Table of calculated volume per atom, band gap and Debye temperature for crystals of three elements

For 11 crystals of three elements, the volume per atom, band gap and Debye temperature were calculated with rVV10. The calculations were performed with VASP 6.6.1, and the results are collected in the table.

| crystal | volume per atom (Å³) | band gap (eV) | elastic Debye temperature (K) |
|---|---|---|---|
| PdSeS (P2_1/c) | 21.3 | 0.0 | 226.8 |
| GeSnTe2 (P4/mmm) | 31.4 | 0.0 | 237.7 |
| GeSnSe2 (P4/mmm) | 26.4 | 0.0 | 271.1 |
| Ge4SeS3 (R3m) | 22.7 | 0.5 | 272.8 |
| GeSnS2 (P4/mmm) | 23.4 | 0.0 | 313.3 |
| HfPbO3 (cubic perovskite) | 14.4 | 2.3 | 404.7 |
| SnPbO3 (cubic perovskite) | 14.1 | 0.9 | 418.2 |
| PbZrO3 (cubic perovskite) | 14.8 | 2.2 | 430.5 |
| BaTiO3 (cubic perovskite) | 13.1 | 1.7 | 598.2 |
| BaSiO3 (cubic perovskite) | 11.4 | 0.8 | 634.5 |
| Mg3BN3 (P4/mmm) | 10.9 | 0.2 | 671.9 |

The Debye temperature ranges from 226.8 K for PdSeS to 671.9 K for Mg3BN3. Where the volume per atom is larger, the Debye temperature is mostly lower.

One deviation from the trend is found when GeSnSe2 is compared with PdSeS: with a larger volume per atom (26.4 Å³ against 21.3 Å³), GeSnSe2 nevertheless has a Debye temperature that is higher (271.1 K against 226.8 K). The 4 crystals that contain germanium have a mean Debye temperature of 273.7 K, whereas the mean for the remaining crystals is 483.5 K. Descending the group in the series GeSnS2 313.3 K, GeSnSe2 271.1 K, GeSnTe2 237.7 K leads to a lower Debye temperature at every step.